We calculated the ionisation energy and band gap of 13 films that contain silicon with HSE06, using VASP. The table collects the results.

| crystal | crystal structure | film | ionisation energy (eV) | band gap (eV) |
|---|---|---|---|---|
| SiO2(110) | rutile | 8.9 Å | 8.99 | 5.6 |
| ZnSiO3(11-20) | R-3 | 9.5 Å | 8.26 | 4.8 |
| GaSiO3(11-20) | P-31m | 9.4 Å | 8.19 | 4.8 |
| SiGeN2O(010) | Cc | 11.3 Å | 7.44 | 4.0 |
| SiN2(001) | Pa-3 | 11.1 Å | 6.67 | 4.8 |
| CdSiN2(010) | Pna2_1 | 16.7 Å | 6.21 | 2.7 |
| Ag2SiSe3(100) | Cmc2_1 | 12.0 Å | 6.03 | 2.2 |
| CdAg2SiTe4(100) | I-42m | 15.7 Å | 5.89 | 1.5 |
| Cu2SiS3(100) | Cmc2_1 | 16.2 Å | 5.88 | 2.7 |
| AlSiP3(001) | Pnma | 6.1 Å | 5.61 | 1.9 |
| Ag2SiTe3(010) | Cmc2_1 | 11.4 Å | 5.52 | 1.5 |
| Cu2SiSeS2(010) | Imm2 | 5.5 Å | 5.46 | 1.7 |
| SiSn(10-10) | P-3m1 | 11.0 Å, H-capped | 4.81 | 1.3 |

Crystals with a higher ionisation energy mostly have a larger band gap too. AlSiP3(001) and CdAg2SiTe4(100) are one counterexample. The ionisation energy of CdAg2SiTe4(100) (5.89 eV) is higher than that of AlSiP3(001) (5.61 eV), but the band gap of CdAg2SiTe4(100) (1.5 eV) is smaller than that of AlSiP3(001) (1.9 eV). Split the table: 4 crystals contain oxygen. Their mean band gap is 4.8 eV, against 2.3 eV for the rest. The band gap ranges from 1.3 eV for SiSn(10-10) up to 5.6 eV for SiO2(110).